# Density of states near the Fermi level and lattice parameter b for a set of crystals of space group Pmc2_1

This table holds calculated density of states near the Fermi level and lattice parameter b for 17 crystals of space group Pmc2_1. The calculations were done in the unnamed plane-wave code at the PBEsol level.

| crystal | DOS within 0.2 eV of the Fermi level (states/eV per atom) | b (Å) |
|---|---|---|
| Nb2SiC | 0.37 | 5.5374 |
| Th2SiGe | 0.62 | 5.8608 |
| TiAl2Pt | 0.75 | 5.5014 |
| GaInSbN | 0.13 | 6.8967 |
| Ta2SiC | 0.31 | 5.5787 |
| WMoN2 | 0.41 | 4.9291 |
| NiPtSi2 | 0.23 | 5.7847 |
| Rh2SiGe | 0.35 | 6.4390 |
| Pt2SiGe | 0.23 | 6.0120 |
| PdPtSiGe | 0.24 | 6.0890 |
| NiIrSi2 | 0.34 | 5.9019 |
| PtIrSiGe | 0.15 | 6.0828 |
| TiAl2Ni | 0.77 | 5.4404 |
| NiPdSi2 | 0.24 | 5.8382 |
| NiPdSiGe | 0.26 | 5.9124 |
| Ni2SiGe | 0.28 | 5.6228 |
| CoNiSi2 | 0.33 | 5.7413 |

- The highest density of states near the Fermi level in the table belongs to TiAl2Ni, at 0.77 states/eV per atom. The lowest belongs to GaInSbN, at 0.13 states/eV per atom.
- In most cases, the crystals with a higher density of states near the Fermi level are those with a smaller lattice parameter b.
- One exception is Rh2SiGe. Its density of states near the Fermi level is higher than that of NiPtSi2 (0.35 states/eV per atom against 0.23 states/eV per atom), and still its lattice parameter b, at 6.4390 Å, is larger than that of NiPtSi2, at 5.7847 Å.
- If we separate the 13 crystals that contain silicon from the rest, their mean density of states near the Fermi level is 0.30 states/eV per atom, against 0.52 states/eV per atom for the rest.

A word of caution: some of the crystals listed here exist only on paper, and calculations of this kind do not show whether all of them can be made.